The table below lists 11 point defects in crystals that contain bismuth with their distance to the site's neighbours, change in volume per atom and substitution energy. All values were calculated with PET-OMat-S in UPET.

| crystal | crystal structure | defect | mean distance to neighbours (Å) | change in volume (%) | substitution energy (eV) |
|---|---|---|---|---|---|
| SrAgBiSe3 | P2_1/m | Hf-doped, cell of 24 atoms | 2.743 | -3.0 | -2.17 |
| Bi2SeO2 | I4/mmm | Li-doped, cell of 25 atoms | 2.068 | -0.8 | -0.25 |
| Ag4SnBi | F-43m | In-doped, cell of 24 atoms | 3.358 | -0.7 | 0.00 |
| Hf4BiAsP2 | P-6m2 | Ti-doped, cell of 32 atoms | 2.469 | -0.7 | 0.07 |
| Bi | R-3m | Cd-doped, cell of 32 atoms | 3.350 | -0.5 | 0.87 |
| Au4PbBi | I-4m2 | Sb-doped, −0.8% biaxial strain in the (001) plane, cell of 24 atoms | 3.379 | -0.3 | 0.26 |
| Y2NiPtBi2 | R3m | Co-doped, cell of 24 atoms | 2.809 | -0.3 | 0.68 |
| RbBi2 | cubic Laves | K-doped, cell of 24 atoms | 4.006 | 0.0 | -0.06 |
| InNi3Bi | P-6m2 | Cd-doped, cell of 30 atoms | 2.784 | 0.1 | 0.60 |
| KBi2 | I4_1/amd | Sr-doped, +3.6% biaxial strain in the (001) plane, cell of 24 atoms | 4.008 | 0.1 | -0.46 |
| Ga2InBiAs2 | P3m1 | Te-doped, cell of 24 atoms | 2.866 | 0.5 | -0.81 |

The substitution energy ranges from -2.17 eV for Hf-doped SrAgBiSe3 up to 0.87 eV for Cd-doped Bi. In this table there is no clear relation between change in volume per atom and substitution energy.